## Values of lattice parameter b, band gap and volume per atom for crystals of space group P2/m that contain iodine

Below are 6 crystals of space group P2/m that contain iodine with their lattice parameter b, band gap and volume per atom. All values were calculated with PBE+D3(BJ) using GPAW.

```
crystal    b (Å)  band gap (eV)  volume per atom (Å³)
NbInP2I2   3.757            0.0                 25.91
GaCuI4     4.006            0.0                 30.37
ZrSnAs2I2  3.899            0.0                 29.56
InAgI2Br2  4.194            0.8                 32.14
ScAgI4     4.144            0.8                 34.10
CdPbI4     4.358            2.0                 38.63
```

CdPbI4 comes out on top for lattice parameter b with 4.358 Å, while NbInP2I2 sits at the bottom with 3.757 Å. On the whole, a larger volume per atom goes along with a larger lattice parameter b in this table. Not every pair fits. The volume per atom of ScAgI4 is larger than that of InAgI2Br2 (34.10 Å³ against 32.14 Å³), and still the lattice parameter b of ScAgI4 is smaller (4.144 Å against 4.194 Å).

Band gaps from PBE+D3(BJ) tend to be smaller than those found by measurement.